This table gives the density, formation energy and volume per atom of 6 crystals of space group C2/m that contain antimony. The values come from PBEsol calculations run in SIESTA. The mean atomic mass is not a result of the calculations. It follows from the formula.

| crystal | density (g/cm³) | formation energy (eV/atom) | volume per atom (Å³) | mean atomic mass (u) |
|---|---|---|---|---|
| Ni3Sb4 | 8.469 | -0.07 | 18.6 | 95 |
| Ga6SbPTe4 | 6.407 | -0.15 | 23.4 | 90 |
| Ga6SbPSe4 | 6.001 | -0.32 | 20.5 | 74 |
| Ga6SbPS4 | 5.201 | -0.40 | 18.6 | 58 |
| Tl2BiSbS4 | 6.939 | -0.46 | 26.0 | 108 |
| BaSb2 | 5.941 | -0.72 | 35.5 | 127 |

In most cases, the crystal with the larger volume per atom also has the higher mean atomic mass. Some pairs break this pattern. Ga6SbPSe4 and Ni3Sb4 go against this tendency. Ga6SbPSe4 has the larger volume per atom of the two (20.5 Å³ against 18.6 Å³). Yet its mean atomic mass is lower (74 u against 95 u).

In the series Ga6SbPS4 18.6 Å³, Ga6SbPSe4 20.5 Å³, Ga6SbPTe4 23.4 Å³, only one element changes, moving down its group. The volume per atom increases every time. For the 3 crystals that contain gallium, the volume per atom averages 20.8 Å³. For all others it averages 26.7 Å³.